Films that contain boron: calculated mean nearest-neighbour distance and surface energy

We calculated the mean nearest-neighbour distance and surface energy of 13 films that contain boron with PET-MAD-S 1.6 in UPET 0.3.1, and the table collects the results.

```
crystal,crystal structure,film,mean nearest-neighbour distance (Å),surface energy (J/m²)
AlBSb2(11-20),R3m,6.0 Å,2.2413,0.53
ScB12(001),Fm-3m,3.7 Å,1.7214,3.62
BSb(110),zinc blende,5.6 Å,2.2188,1.34
BN(110),zinc blende,6.4 Å,1.5053,2.93
Nb2BP(11-20),P6_3/mmc,8.4 Å,2.2946,3.02
ZrB12(001),Fm-3m,11.1 Å,1.7449,3.73
In2BAs3(11-20),P3m1,8.1 Å,2.3279,0.25
Ta3B4(010),Immm,4.9 Å,2.0308,3.95
SrB6(110),Pm-3m,8.9 Å,1.8590,3.25
LiBC5(010),Amm2,11.5 Å,1.5074,3.59
MoB2(11-20),P6/mmm,13.6 Å,1.9475,1.97
InBP2(11-20),P3m1,5.5 Å,2.0810,0.36
InBSb2(11-20),P3m1,8.1 Å,2.4068,0.25
```

The surface energy and the mean nearest-neighbour distance tend to move in opposite directions: a higher surface energy usually means a smaller mean nearest-neighbour distance. Ta3B4(010) and BN(110) go against this tendency: Ta3B4(010) has the higher surface energy (3.95 J/m² against 2.93 J/m²), yet its mean nearest-neighbour distance, 2.0308 Å, is larger than that of BN(110), 1.5053 Å. Nb2BP(11-20) and InBP2(11-20) also do not follow the rule. Judged by surface energy, Nb2BP(11-20) ranks above InBP2(11-20) (3.02 J/m² against 0.36 J/m²), whereas its mean nearest-neighbour distance is larger than that of InBP2(11-20), at 2.2946 Å compared with 2.0810 Å.